### Table of formation energies, crystals that contain silicon

For 12 crystals that contain silicon, the formation energies were calculated with revPBE using GPAW. The results are collected in the following table. The mean atomic mass is derived from the formula alone and does not come from the calculations.

```
crystal	structure	formation energy (eV/atom)	mean atomic mass (u)
NiPtSi	half-Heusler	-0.1654	93.95
SiGe7	P-43m	0.0156	67.06
NbNiSi	half-Heusler	-0.3759	59.89
Sc2ZnSi	P4/mmm	-0.4504	45.84
HfSiO4	Cmmm	-2.6371	45.10
CoSi	P2_13	-0.5494	43.51
Si3Ge	Imm2	0.0316	39.22
Co2NiSi6	I4/mmm	-0.4123	38.34
ZnSiN2	R3m	-0.2816	30.37
Si3Ge3N8	R-3m	-0.1584	29.59
Si7C	P-43m	0.1777	26.08
Si3N4	Fd-3m	-0.6971	20.04
```

The table does not suggest any clear connection between the mean atomic mass and the formation energy. With values of 45.84 u and 45.10 u, Sc2ZnSi and HfSiO4 hardly differ in mean atomic mass. Their formation energy, however, is -0.4504 eV/atom and -2.6371 eV/atom respectively.